For 13 single layers that contain iodine, the minimum direct gap and ionisation energy were calculated with HSE06@PBE. The calculations were run in GPAW, and the results are collected in the table. The calculations were done on structures that had previously been relaxed with PBEsol.

\begin{tabular}{lrr}
\hline
crystal & minimum direct gap (eV) & ionisation energy (eV) \\
\hline
InI & 2.5 & 5.0 \\
TaNbSe2S2I4 & 2.3 & 5.4 \\
ZrIN & 3.0 & 5.5 \\
TeI & 1.5 & 5.8 \\
GeI2 & 3.2 & 6.1 \\
SnI2 & 3.0 & 6.1 \\
ZnHgI4 & 2.1 & 6.5 \\
BiSbI6 & 3.1 & 6.5 \\
ZnI2 & 3.3 & 6.6 \\
PbI2 & 3.6 & 6.7 \\
BiI3 & 3.5 & 6.9 \\
MgI2 & 5.1 & 6.9 \\
CaI2 & 5.8 & 7.3 \\
\hline
\end{tabular}

Crystals with a higher ionisation energy tend to have a larger minimum direct gap as well. This does not hold for every pair. ZnHgI4 has a higher ionisation energy than ZrIN (6.5 eV against 5.5 eV), but a smaller minimum direct gap (2.1 eV against 3.0 eV). Of all crystals in the table, InI has the lowest ionisation energy (5.0 eV) and CaI2 the highest (7.3 eV).